The table below lists the shear modulus, Debye temperature and mean nearest-neighbour distance of 12 crystals that contain gold, all calculated with PBEsol in the unnamed plane-wave code. Whether each of these crystals can actually be made isn't something these calculations reveal, and some of them exist only on paper.

| crystal | structure | shear modulus (GPa) | elastic Debye temperature (K) | mean nearest-neighbour distance (Å) |
|---|---|---|---|---|
| CdAu2SnTe4 | I-42m | 14 | 146.28 | 2.733 |
| CdAu2SiTe4 | I-42m | 16 | 162.06 | 2.631 |
| ZnAu2GeTe4 | I-4 | 19 | 172.28 | 2.650 |
| MgAu2P | Cmcm | 23 | 191.78 | 2.587 |
| AuSnSb | P2_13 | 24 | 178.73 | 2.750 |
| Al2CuAu | P3m1 | 26 | 236.23 | 2.598 |
| AgAu3 | Cu3Au type | 30 | 174.50 | 2.879 |
| LiAu5 | F-43m | 33 | 189.98 | 2.848 |
| InNiAu2 | P4/mmm | 34 | 203.81 | 2.830 |
| YGaAu | P6_3/mmc | 53 | 282.72 | 2.760 |
| V8Au | I4/mmm | 70 | 408.45 | 2.521 |
| Co2AuSn | P4/mmm | 77 | 337.57 | 2.662 |

At the top end for Debye temperature is V8Au with 408.45 K. At the bottom is CdAu2SnTe4 with 146.28 K. There is a general tendency for the Debye temperature to be higher where the shear modulus is higher, with some exceptions.

AgAu3 doesn't fit that tendency. Its shear modulus is higher than that of MgAu2P (30 GPa against 23 GPa), yet its Debye temperature is lower (174.50 K against 191.78 K). For the 3 crystals that contain tellurium, the mean Debye temperature is 160.21 K. For all the others it is 244.86 K.